The table lists 13 crystals that contain cadmium together with their Young's modulus and Grüneisen parameter, calculated with PET-OMAD-S in UPET.

<table>
<tr><th>crystal</th><th>structure</th><th>Young's modulus (GPa)</th><th>Grüneisen parameter at 300 K</th></tr>
<tr><td>Ca2Mg3CdSb4</td><td>Cm</td><td>62.89</td><td>1.41</td></tr>
<tr><td>Cd4SeS3</td><td>Cm</td><td>44.13</td><td>0.35</td></tr>
<tr><td>CaCd</td><td>CsCl type</td><td>50.26</td><td>1.45</td></tr>
<tr><td>ZnCd3Te4</td><td>P-43m</td><td>42.83</td><td>0.93</td></tr>
<tr><td>CaCdF4</td><td>P4/mmm</td><td>91.44</td><td>1.93</td></tr>
<tr><td>LiCdBi</td><td>half-Heusler</td><td>45.81</td><td>1.01</td></tr>
<tr><td>MgCdSe2</td><td>R3m</td><td>36.36</td><td>0.49</td></tr>
<tr><td>Cd3SnTe4</td><td>P4/mmm</td><td>58.01</td><td>1.99</td></tr>
<tr><td>CdO</td><td>P4_2/mnm</td><td>43.81</td><td>0.03</td></tr>
<tr><td>Ca3TlCd2</td><td>P-3m1</td><td>53.35</td><td>1.44</td></tr>
<tr><td>Ca3CdF8</td><td>Pm-3m</td><td>100.12</td><td>1.92</td></tr>
<tr><td>CdAs2</td><td>I4_122</td><td>48.70</td><td>0.51</td></tr>
<tr><td>CdPb2S3</td><td>P-3m1</td><td>61.97</td><td>2.16</td></tr>
</table>

Of all crystals listed, Ca3CdF8 has the highest Young's modulus (100.12 GPa) and MgCdSe2 the lowest (36.36 GPa). The Young's modulus and the Grüneisen parameter tend to rise together across the table. Of Ca3CdF8 and CdPb2S3, it is Ca3CdF8 that has the higher Young's modulus (100.12 GPa, against 61.97 GPa for CdPb2S3). Its Grüneisen parameter, however, is smaller: 1.92 against 2.16.